We calculated lattice parameter c, basal-plane Drude plasma energy and maximum zone-centre phonon frequency without LO shift for 18 crystals of the CdI2 type. All values come from PBEsol calculations carried out in the unnamed plane-wave code.

| crystal | c (Å) | basal-plane Drude plasma energy (eV) | max. phonon at Γ, no LO shift (cm⁻¹) |
|---|---|---|---|
| V2C | 4.48 | 2.4 | 703.33 |
| Ta2C | 4.92 | 3.5 | 666.92 |
| Ta2B | 4.99 | 5.4 | 653.30 |
| Nb2C | 4.95 | 3.2 | 631.88 |
| Ti2N | 4.75 | 3.8 | 593.08 |
| Hf2N | 5.13 | 4.0 | 519.43 |
| BaSi2 | 5.20 | 4.4 | 417.72 |
| SrSi2 | 5.02 | 3.7 | 417.44 |
| Ag2F | 5.74 | 5.5 | 256.65 |
| Cu2Ir | 6.27 | 7.0 | 255.55 |
| TiMo2 | 2.77 | 6.0 | 255.09 |
| Cu2Rh | 6.25 | 6.8 | 252.35 |
| NbMo2 | 2.76 | 8.1 | 238.46 |
| NbRe2 | 2.73 | 8.4 | 237.92 |
| TaMo2 | 2.77 | 7.5 | 232.27 |
| W2Mo | 2.72 | 7.9 | 230.58 |
| AgW2 | 2.62 | 5.5 | 183.40 |
| Ta2Ag | 2.61 | 4.4 | 150.11 |

There is a general tendency for a higher maximum zone-centre phonon frequency without LO shift to go with a lower basal-plane Drude plasma energy. A departure from this pattern is seen for Cu2Ir and Ta2Ag. Their maximum zone-centre phonon frequencies without LO shift are 255.55 cm⁻¹ and 150.11 cm⁻¹, so Cu2Ir has the higher maximum zone-centre phonon frequency without LO shift, but the basal-plane Drude plasma energies are 7.0 eV and 4.4 eV, so the basal-plane Drude plasma energy of Cu2Ir is higher.